For 7 crystals that contain oxygen, the volume per atom and density given here were calculated with MACE-MPA-0, using MACE. The column for mean atomic mass needs no calculation, since it follows from the chemical formula.

| crystal | structure | volume per atom (Å³) | density (g/cm³) | mean atomic mass (u) |
|---|---|---|---|---|
| Na5In3O4 | Pmm2 | 18.27 | 4.0 | 43.6 |
| MnO2 | P4_2nm | 9.78 | 4.9 | 29.0 |
| Nb3VO8 | Pmmm | 12.01 | 5.3 | 38.1 |
| TaNb2VO10 | Pm | 14.09 | 4.9 | 41.3 |
| Sr2CuWO6 | I4/m | 12.90 | 6.7 | 51.9 |
| Zr2SiGeO8 | Imm2 | 11.12 | 5.1 | 34.3 |
| SrCaMn2O6 | P4/mmm | 11.31 | 4.9 | 33.4 |

At 18.27 Å³, the volume per atom of Na5In3O4 is the largest listed here. The smallest value, 9.78 Å³, is that of MnO2. The mean atomic mass and the volume per atom tend to rise together: a higher mean atomic mass usually comes with a larger volume per atom. Not every pair follows the pattern. For Sr2CuWO6 and Na5In3O4, the mean atomic masses are 51.9 u and 43.6 u, so Sr2CuWO6 has the higher mean atomic mass, yet the volumes per atom are 12.90 Å³ and 18.27 Å³, and the volume per atom of Sr2CuWO6 is the smaller one.